We calculated the band gaps of 10 crystals that contain aluminium with GLLB-SC, using GPAW. The table collects the results. Structure relaxation was done separately, with r2SCAN. The mean atomic mass is read off the formula. It is not an output of the calculations.

```
crystal,mean atomic mass (u),band gap (eV)
AlInSbP (R3m),73.6,0.6
Ga3AlAs4 (P-43m),67.0,1.5
Al2InAs3 (P3m1),65.6,1.7
AlAs (P4_2/mnm),51.0,2.6
AlGa3P4 (P-43m),45.0,2.6
Al2InP3 (Pmm2),43.6,2.6
Ga3AlN4 (P3m1),36.5,3.8
TaAlSiGeO8 (I-4m2),36.4,6.4
Y2AlBN4 (Cm),34.0,3.6
ScAl2GaO6 (P-3m1),26.5,5.9
```

The band gap ranges from 0.6 eV for AlInSbP up to 6.4 eV for TaAlSiGeO8. Crystals with a higher mean atomic mass mostly have a smaller band gap. Y2AlBN4 and Ga3AlN4 are one counterexample. The mean atomic mass of Ga3AlN4 (36.5 u) is higher than that of Y2AlBN4 (34.0 u), but the band gap of Ga3AlN4 (3.8 eV) is larger than that of Y2AlBN4 (3.6 eV). If we group by whether the crystals contain indium, the 3 that do average 1.6 eV in band gap, and the others 3.8 eV. Same mean atomic mass within a small margin, 36.5 u for Ga3AlN4 and 36.4 u for TaAlSiGeO8, but a clear gap in band gap: 3.8 eV and 6.4 eV.